# Table: volume per atom, maximum zone-centre phonon frequency without LO shift and minimum optical phonon frequency of crystals that contain oxygen

The table lists the volume per atom, maximum zone-centre phonon frequency without LO shift and minimum optical phonon frequency of 11 crystals that contain oxygen, calculated with MACE-MPA-0 in MACE. The mean atomic mass is computed from the formula and is not an output of the calculations.

```
crystal,structure,mean atomic mass (u),volume per atom (Å³),"max. phonon at Γ, no LO shift (cm⁻¹)",min. optical phonon at Γ (cm⁻¹)
CaHf2ZnO6,P4/mmm,55.84,13.63,800,-170.7
HfNb3S4O4,Cmmm,54.12,16.20,502,-148.3
Ta2Pb4O9,P-3m1,88.98,16.37,793,-144.9
Ca2TaRuO6,I4/m,45.82,12.29,787,-128.4
NaGa2CuO4,P-6m2,36.25,12.05,671,-120.6
ZnCuPb2O4,P4/mmm,75.92,16.29,714,-111.9
MgZnCd2O4,Pmmm,47.31,12.03,507,-95.2
LaTi2CuO6,P4/mmm,39.42,11.91,776,-77.6
BSbO3,P2_1/m,36.11,14.62,1147,-76.9
Na2GeSnO4,P-6m2,37.66,14.71,545,-30.4
MgCo5O6,Cm,34.58,12.36,490,90.5
```

There is an inverse tendency: where the mean atomic mass is higher, the minimum optical phonon frequency is usually lower. The tendency does not hold for Ta2Pb4O9 and CaHf2ZnO6. Although Ta2Pb4O9 has a higher mean atomic mass (88.98 u against 55.84 u), its minimum optical phonon frequency is higher (-144.9 cm⁻¹ against -170.7 cm⁻¹). The comparison of ZnCuPb2O4 with HfNb3S4O4 gives another exception. Although ZnCuPb2O4 has a higher mean atomic mass (75.92 u versus 54.12 u), its minimum optical phonon frequency is higher: -111.9 cm⁻¹ against -148.3 cm⁻¹ for HfNb3S4O4. The largest and smallest values of minimum optical phonon frequency are found for MgCo5O6 (90.5 cm⁻¹) and CaHf2ZnO6 (-170.7 cm⁻¹) respectively. The table reports imaginary phonon frequencies as negative values. A structure with one or more of these is not stable in this form.